For this report, the band gap and ionisation energy of 7 sheets that contain sulfur were calculated with vdW-DF-cx using VASP, and the results are collected in the following table. All calculations were done on structures that had previously been relaxed with PBE+D3(BJ).

\begin{tabular}{lrrr}
\hline
crystal & form & band gap (eV) & ionisation energy (eV) \\
\hline
MoS2 & 4 layers & 0.90 & 5.36 \\
Mo2Se3S & 2 layers & 1.15 & 5.51 \\
Cu2WS4 & 2 layers & 1.52 & 5.78 \\
In2SeS & 2 layers & 1.18 & 5.88 \\
GaS & single layer & 2.55 & 6.39 \\
ZrHf2S6 & 2 layers & 1.03 & 6.42 \\
In2S3 & single layer & 1.03 & 6.93 \\
\hline
\end{tabular}

For these crystals, the ionisation energy and the band gap vary without any clear connection to each other. Of all the crystals in the table, In2S3 has the highest ionisation energy at 6.93 eV, while MoS2 has the lowest ionisation energy at 5.36 eV. Although the ionisation energy of GaS (6.39 eV) is almost equal to that of ZrHf2S6 (6.42 eV), the two crystals differ clearly in band gap, with 2.55 eV and 1.03 eV.